### Worked example: density and volume per atom of crystals that contain sodium

For this exercise, 10 crystals that contain sodium were calculated with PBE in VASP 6.6.1, and the table gives their density and volume per atom. The mean atomic mass in the table is simply derived from the formula of each crystal.

```
crystal    structure  density (g/cm³)  mean atomic mass (u)  volume per atom (Å³)
NaOs            R-3m            10.77                 106.6                  16.4
NaHfO          P-6m2             5.61                  72.5                  21.4
Na2CdS2        P-3m1             2.23                  44.5                  33.1
Na3Rh         P4/mmm             3.18                  43.0                  22.4
NaCa            R-3m             1.29                  31.5                  40.5
Na4Cu           P6mm             1.36                  31.1                  37.9
Na2Sc    cubic Laves             1.73                  30.3                  29.1
Na3Ti     Cu3Au type             1.71                  29.2                  28.3
NaH               Cm             1.40                  12.0                  14.2
NaH3              P1             0.72                   6.5                  15.0
```

For this set, the mean atomic mass and the volume per atom appear to be unrelated. In this set, no crystal has a volume per atom above that of NaCa (40.5 Å³), and none has one below that of NaH (14.2 Å³).